Change in volume per atom and distance to the site's neighbours of chlorine-doped crystals that contain selenium: calculated values

For 15 chlorine-doped crystals that contain selenium, the change in volume per atom and distance to the site's neighbours were computed with PBEsol in the unnamed plane-wave code, and the results appear in the table.

```
crystal       crystal structure                                                                 defect  change in volume (%)  mean distance to neighbours (Å)
Al4SeC2S                    I-4                                             Cl-doped, cell of 64 atoms                -0.273                            2.564
MnCdSe2                      Cm                                             Cl-doped, cell of 32 atoms                -0.218                            2.693
Cu2ZnSnSe4                  I-4                                             Cl-doped, cell of 40 atoms                 0.295                            2.566
Sb4Te5Se                     P1                                             Cl-doped, cell of 40 atoms                 0.510                            2.936
Se                       P3_121  Cl-doped, −2.25% biaxial strain in the (0001) plane, cell of 27 atoms                 0.621                            2.591
Mg6TeSeS4                  P3m1                                             Cl-doped, cell of 48 atoms                 0.945                            2.659
Cd2SeS                   P4/mmm                                             Cl-doped, cell of 32 atoms                 1.087                            2.894
Cd7HgTe2Se6                Amm2                                             Cl-doped, cell of 32 atoms                 1.242                            2.805
HgSe                zinc blende                                             Cl-doped, cell of 32 atoms                 1.281                            2.896
GaAgSe2                   I-42d                                             Cl-doped, cell of 32 atoms                 1.513                            2.743
CdHg2Se2S                Cmc2_1                                             Cl-doped, cell of 36 atoms                 1.823                            2.850
Cd5SeS4                     R3m                                             Cl-doped, cell of 30 atoms                 2.068                            2.754
Zn3TeSeS                   P3m1                                             Cl-doped, cell of 36 atoms                 2.261                            2.638
Cd4Te2SeS                    Pm                                             Cl-doped, cell of 32 atoms                 2.308                            2.871
Ag2HgSiSe2S2                 C2                                             Cl-doped, cell of 32 atoms                 3.242                            2.099
```

In this table, the change in volume per atom and the distance to the site's neighbours showed no clear relation to each other. At one end of the range was Cl-doped Sb4Te5Se, with a distance to the site's neighbours of 2.936 Å. At the other was Cl-doped Ag2HgSiSe2S2, with 2.099 Å.